How crystals of four elements compare in bulk modulus, Young's modulus, elastic constant C33 and elastic constant C11

Here are 15 crystals of four elements with their bulk modulus, Young's modulus, elastic constant C33 and elastic constant C11. Every value comes from a MACE-MPA-0 calculation run in MACE.

| crystal | bulk modulus (GPa) | Young's modulus (GPa) | C33 (GPa) | C11 (GPa) |
|---|---|---|---|---|
| MgHgTeSe (P3m1) | 37.58 | 39.12 | 65.5 | 59.11 |
| BaLiPdH3 (P6_3/mmc) | 44.30 | 41.79 | 119.7 | 73.17 |
| Zn8TeSe3S4 (P3m1) | 58.55 | 67.70 | 114.6 | 94.60 |
| TiMnSbAs (P3m1) | 67.13 | 116.54 | 90.6 | 119.08 |
| MgZnNiAu (P4/mmm) | 87.03 | 88.85 | 113.7 | 137.67 |
| CoNi3Cu2Sn6 (P-3m1) | 94.33 | 100.77 | 156.2 | 135.96 |
| Ba2NbCoO6 (P4/mmm) | 114.21 | 150.86 | 109.5 | 237.46 |
| TiFe2BiO6 (R3) | 123.06 | 89.44 | 159.9 | 200.21 |
| AlBPN (P3m1) | 127.48 | 182.57 | 262.6 | 240.89 |
| HfCu2GeO4 (P-3m1) | 130.14 | 87.83 | 298.9 | 174.06 |
| LuCo2SiGe (I4mm) | 141.01 | 174.54 | 214.4 | 213.35 |
| ScGaIn2O6 (P-6m2) | 151.70 | 166.90 | 228.6 | 240.16 |
| Al3CoNiCu (P3m1) | 164.02 | 171.28 | 309.7 | 280.19 |
| BaSr2Ta3O9 (P4/mmm) | 175.19 | 189.70 | 330.7 | 330.96 |
| BaHfAl2O6 (P4/mmm) | 179.82 | 231.00 | 298.3 | 274.15 |

There is a clear tendency here for a higher elastic constant C11 to come with a higher Young's modulus. Compare HfCu2GeO4 with TiMnSbAs. HfCu2GeO4 has a higher elastic constant C11, 174.06 GPa against 119.08 GPa, and still its Young's modulus, at 87.83 GPa, is lower than that of TiMnSbAs, at 116.54 GPa. Of all the crystals here, BaHfAl2O6 has the highest Young's modulus (231.00 GPa) and MgHgTeSe the lowest (39.12 GPa). Calculations like these cannot tell us whether all of these crystals can actually be made, and some of them exist only on paper.